## Calculated band gaps of crystals of space group Amm2 that contain oxygen

For a first look at crystals of space group Amm2 that contain oxygen, the table shows the band gaps of 16 of them, as calculated with PBE in FLEUR MaX-R8.1. The crystal structures themselves come from an earlier relaxation with PBEsol, a separate method. The mean atomic mass in the table is not a result of the calculations. It follows directly from the chemical formula.

```
crystal    mean atomic mass (u)  band gap (eV)
BaHf2PbO6                  79.8          3.744
SrHf2PbO6                  74.8          3.479
PbZrO3                     69.3          2.698
ZrTiPb2O6                  64.9          2.249
PbTiO3                     60.6          1.912
Ba2HfTiO6                  59.7          2.854
CaZr2PbO6                  52.6          3.283
BaSrRu2O6                  52.3          0.000
RbNbO3                     45.3          2.208
BaTi2SnO6                  44.8          1.710
CaZn2CdO4                  43.4          0.908
KLaTi2O6                   37.0          1.934
SrTiO3                     36.7          1.941
KNbO3                      36.0          1.984
MgZn3O4                    35.6          1.232
MgGeO2                     32.2          1.040
```

The largest band gap belongs to BaHf2PbO6 (3.744 eV), and the smallest to BaSrRu2O6 (0.000 eV). There is a tendency here: a larger band gap usually goes along with a higher mean atomic mass.

Here is one case that does not fit: the band gap is 1.984 eV for KNbO3 and 0.000 eV for BaSrRu2O6, while the mean atomic mass is 36.0 u for KNbO3 and 52.3 u for BaSrRu2O6, so KNbO3 has the lower mean atomic mass of the two. On average, the band gap is 3.359 eV for the 3 crystals that contain hafnium and 1.777 eV for the remaining ones. The band gap is almost equal for PbTiO3 (1.912 eV) and SrTiO3 (1.941 eV). Their mean atomic mass, however, differs clearly, with 60.6 u for PbTiO3 and 36.7 u for SrTiO3.